Computed mean nearest-neighbour distance and formation energy for a set of crystals of three elements

We report the mean nearest-neighbour distance and formation energy of 12 crystals of three elements, calculated at the PBEsol level with the unnamed code. Unlike the other columns, the mean atomic mass is determined by the formula and not by calculation.

| crystal | structure | mean nearest-neighbour distance (Å) | formation energy (eV/atom) | mean atomic mass (u) |
|---|---|---|---|---|
| ZnMoO4 | I4_1/a | 1.83 | -1.7546 | 38 |
| HfTi2O5 | Cm | 1.97 | -3.0922 | 44 |
| NaTaO3 | R-3 | 2.01 | -2.6776 | 50 |
| Cu2SiS3 | Cmc2_1 | 2.17 | -0.4993 | 42 |
| Mn2Co3Ni3 | P-4m2 | 2.44 | 0.0002 | 58 |
| Ni6PtRu | Pmm2 | 2.49 | 0.0459 | 81 |
| InSbS4 | Cmmm | 2.53 | -0.1355 | 61 |
| Zn2CdTe3 | P6_3mc | 2.66 | -0.3708 | 104 |
| La3AlO | Pm-3m | 2.69 | -1.3705 | 92 |
| CuPd5Sn2 | Pmm2 | 2.73 | -0.4721 | 104 |
| Au2PdSn3 | R-3c | 2.77 | -0.3296 | 143 |
| LuTlTe2 | I4/mcm | 3.07 | -0.7462 | 159 |

In broad terms, the mean atomic mass tends to be higher where the mean nearest-neighbour distance is larger. Comparing Cu2SiS3 with HfTi2O5 illustrates a departure from the trend. With a mean nearest-neighbour distance of 2.17 Å against 1.97 Å, Cu2SiS3 might be expected to follow the pattern, yet its mean atomic mass of 42 u is lower than the 44 u found for HfTi2O5. The largest mean nearest-neighbour distance in the table belongs to LuTlTe2 (3.07 Å), and the smallest to ZnMoO4 (1.83 Å).